Comparing mean nearest-neighbour distance and surface energy among films with (110) faces that contain oxygen

Here we look at 10 films with (110) faces that contain oxygen. Their mean nearest-neighbour distance and surface energy, as listed below, are results of calculations with PET-OMAD-S+D3(BJ), performed in UPET 0.3.1.

| crystal | crystal structure | film | mean nearest-neighbour distance (Å) | surface energy (J/m²) |
|---|---|---|---|---|
| HfSiO4(110) | F-43m | 5.8 Å | 1.666 | 1.561 |
| TaAlO4(110) | C2/m | 7.2 Å | 1.791 | 1.213 |
| Mg3ZnO4(110) | P4/mmm | 4.3 Å | 2.091 | 1.344 |
| TiO2(110) | rutile | 9.9 Å | 1.874 | 1.310 |
| HfO2(110) | Pca2_1 | 3.6 Å | 1.969 | 1.642 |
| LiBO2(110) | I-42d | 6.0 Å | 1.527 | 1.270 |
| TiSiO4(110) | Imm2 | 14.6 Å | 1.655 | 1.345 |
| MgO(110) | rock salt | 4.5 Å | 2.054 | 2.959 |
| NaAgO(110) | I4/mmm | 6.6 Å | 2.115 | 0.623 |
| SnO2(110) | rutile | 13.5 Å | 2.025 | 1.484 |

Among these crystals, the surface energy is highest for MgO(110) and lowest for NaAgO(110), with values of 2.959 J/m² and 0.623 J/m² respectively. The mean nearest-neighbour distance does not follow the surface energy in any clear way here.